CP2K calculations at the PBE level supplied the minimum direct gap and electron affinity of the 11 films that contain oxygen collected here. The atomic positions and cell shapes were taken from PBEsol relaxations done beforehand.

\begin{tabular}{lrrrr}
\hline
crystal & crystal structure & film & minimum direct gap (eV) & electron affinity (eV) \\
\hline
Y2HfGeO7(010) & Cm & 13.9 Å & 3.80 & 1.93 \\
HfTiO4(001) & C2/m & 7.2 Å & 3.42 & 4.07 \\
LaYO3(11-20) & P3m1 & 7.6 Å & 3.16 & 1.22 \\
Na3VO4(100) & I-42m & 5.0 Å & 2.61 & 1.90 \\
MgTi2O5(001) & Cmcm & 15.0 Å & 2.59 & 3.93 \\
Mg3Zn2O5(110) & I4/mmm & 8.5 Å & 2.52 & 2.79 \\
Zn2SiO4(110) & I-42d & 7.5 Å & 2.40 & 5.28 \\
HfCdO3(11-20) & R3c & 8.3 Å & 2.27 & 4.00 \\
CaAlInO4(11-20) & R3m & 6.8 Å & 2.13 & 3.00 \\
NbGaO4(010) & Cmmm & 13.4 Å & 1.88 & 5.45 \\
GeSnO4(010) & – & 7 Å, O at the surface & 1.10 & 6.32 \\
\hline
\end{tabular}

At the top stands Y2HfGeO7(010), whose minimum direct gap of 3.80 eV is the largest in the table. At the other end lies GeSnO4(010), at 1.10 eV. Where the minimum direct gap is larger, the electron affinity is usually smaller. One pair that goes against it is HfTiO4(001) and Mg3Zn2O5(110). Although HfTiO4(001) has the larger minimum direct gap, 3.42 eV compared with 2.52 eV, its electron affinity of 4.07 eV is larger than the 2.79 eV of Mg3Zn2O5(110). Among the 3 crystals that contain hafnium, the mean minimum direct gap is 3.16 eV, compared with 2.30 eV among the others.